## Maximum zone-centre phonon frequency without LO shift and mean nearest-neighbour distance of crystals of space group P4_12_12, a worked exercise

The table below lists the maximum zone-centre phonon frequency without LO shift and mean nearest-neighbour distance of 6 crystals of space group P4_12_12, all calculated with PET-OMat-S in UPET.

```
crystal  max. phonon at Γ, no LO shift (cm⁻¹)  mean nearest-neighbour distance (Å)
CO2                                   1224.60                                1.380
SiO2                                  1175.94                                1.625
GeO2                                   889.07                                1.765
CdP4                                   440.72                                2.301
HgP4                                   423.92                                2.307
SnF2                                   406.35                                2.138
```

At one end of the range of mean nearest-neighbour distances stands HgP4, with 2.307 Å. At the other end is CO2, with 1.380 Å. Crystals with a larger mean nearest-neighbour distance tend, on the whole, to have a lower maximum zone-centre phonon frequency without LO shift. Compare CdP4 with SnF2. The mean nearest-neighbour distance of CdP4 is larger (2.301 Å against 2.138 Å), while its maximum zone-centre phonon frequency without LO shift is higher (440.72 cm⁻¹ against 406.35 cm⁻¹). Consider the crystals that differ only in one element taken from the same group: CO2 1.380 Å, SiO2 1.625 Å, GeO2 1.765 Å. The mean nearest-neighbour distance rises at each step down the group.